# Table of basal-plane products of resistivity and mean free path for crystals of space group P4/mmm that contain tungsten

The table lists the basal-plane products of resistivity and mean free path of 9 crystals of space group P4/mmm that contain tungsten, calculated with r2SCAN in the unnamed plane-wave code. Unlike the other columns, the mean atomic mass is not calculated but taken from the formula.

| crystal | mean atomic mass (u) | basal-plane product of resistivity and mean free path (×10⁻¹⁶ Ω m²) |
|---|---|---|
| TaW | 182.39 | 6.3 |
| Ta3W | 181.67 | 5.1 |
| TiW3 | 149.85 | 6.8 |
| AlIr2W | 148.82 | 13.5 |
| Rh2WMo | 121.40 | 7.1 |
| AlRh2W | 104.16 | 13.5 |
| Ti2AlW | 76.64 | 11.6 |
| Ti3Cu2W | 75.76 | 7.5 |
| Ti3Al2W | 63.57 | 14.7 |

Among these crystals, the basal-plane product of resistivity and mean free path is largest for Ti3Al2W (14.7 ×10⁻¹⁶ Ω m²) and smallest for Ta3W (5.1 ×10⁻¹⁶ Ω m²). The basal-plane product of resistivity and mean free path tends to fall as the mean atomic mass rises across the table.

The tendency does not hold for AlIr2W and Ti3Cu2W. Although AlIr2W has a higher mean atomic mass, 148.82 u against 75.76 u, its basal-plane product of resistivity and mean free path of 13.5 ×10⁻¹⁶ Ω m² is larger than the 7.5 ×10⁻¹⁶ Ω m² of Ti3Cu2W. The mean basal-plane product of resistivity and mean free path is 13.3 ×10⁻¹⁶ Ω m² for the 4 crystals that contain aluminium and 6.6 ×10⁻¹⁶ Ω m² for the others.